For 9 crystals that contain boron, the density and volume per atom were calculated with WC in Quantum ESPRESSO 7.5. The values are given below. Mean atomic masses are taken from the formulas, not from the calculations.

| crystal | structure | density (g/cm³) | mean atomic mass (u) | volume per atom (Å³) |
|---|---|---|---|---|
| ScBO3 | R-3c | 3.5 | 21 | 9.95 |
| HfRh3B | Pm-3m | 12.1 | 100 | 13.66 |
| B2PN | Pmc2_1 | 3.2 | 17 | 8.59 |
| YNi2B2C | I4/mmm | 6.3 | 40 | 10.58 |
| GaBP2 | P3m1 | 3.8 | 36 | 15.67 |
| NaLiB2C2 | P-3m1 | 2.5 | 13 | 8.51 |
| B2PN | R3m | 3.2 | 17 | 8.73 |
| InBO3 | R-3c | 5.5 | 35 | 10.46 |
| ZnIr2B2 | I4/mmm | 14.2 | 94 | 11.03 |

Crystals with a larger volume per atom mostly have a higher mean atomic mass as well. Against the tendency, the mean atomic mass of GaBP2 is lower than that of ZnIr2B2 (36 u against 94 u), although GaBP2 has the larger volume per atom (15.67 Å³ against 11.03 Å³).